## Substitution energy, change in volume per atom and distance to the site's neighbours in a set of arsenic-doped crystals

The table below lists the substitution energy, change in volume per atom and distance to the site's neighbours of 12 arsenic-doped crystals, as calculated with rVV10 in the unnamed code.

<table>
<tr><th>crystal</th><th>crystal structure</th><th>defect</th><th>substitution energy (eV)</th><th>change in volume (%)</th><th>mean distance to neighbours (Å)</th></tr>
<tr><td>HgCN2</td><td>P2_1/c</td><td>As-doped, cell of 32 atoms</td><td>0.29</td><td>7.30</td><td>1.9050</td></tr>
<tr><td>GeSb2Te3Se</td><td>R3m</td><td>As-doped, −1.5% biaxial strain in the (0001) plane, cell of 28 atoms</td><td>0.43</td><td>−0.44</td><td>2.8258</td></tr>
<tr><td>Mo4Te4Se3S</td><td>P3m1</td><td>As-doped, cell of 36 atoms</td><td>0.47</td><td>−1.22</td><td>2.5846</td></tr>
<tr><td>WMo3Te7Se</td><td>P3m1</td><td>As-doped, cell of 48 atoms</td><td>0.58</td><td>−0.63</td><td>2.5678</td></tr>
<tr><td>Mo2TeSeS2</td><td>P3m1</td><td>As-doped, cell of 36 atoms</td><td>1.14</td><td>−0.66</td><td>2.5847</td></tr>
<tr><td>TaNbPdSe6</td><td>Cm</td><td>As-doped, cell of 45 atoms</td><td>1.19</td><td>−0.04</td><td>2.6805</td></tr>
<tr><td>WMoTeSe3</td><td>Cm</td><td>As-doped, cell of 24 atoms</td><td>1.30</td><td>−0.59</td><td>2.5533</td></tr>
<tr><td>Ge3SnSe3S</td><td>Pm</td><td>As-doped, cell of 32 atoms</td><td>1.36</td><td>−0.71</td><td>2.6750</td></tr>
<tr><td>Sc2GeSb2Te7</td><td>P3m1</td><td>As-doped, cell of 36 atoms</td><td>1.39</td><td>−1.79</td><td>2.6805</td></tr>
<tr><td>NbS2</td><td>CdI2 type</td><td>As-doped, cell of 27 atoms</td><td>1.62</td><td>0.38</td><td>2.6302</td></tr>
<tr><td>Zr3PtTe4S4</td><td>Pm</td><td>As-doped, cell of 24 atoms</td><td>1.75</td><td>0.09</td><td>2.6846</td></tr>
<tr><td>WMo3S8</td><td>P-6m2</td><td>As-doped, cell of 36 atoms</td><td>2.16</td><td>0.35</td><td>2.5747</td></tr>
</table>

The distance to the site's neighbours and the substitution energy show no evident connection across these crystals. A mean substitution energy of 1.42 eV is found for the 6 entries that contain sulfur, against 0.86 eV for the rest of the table.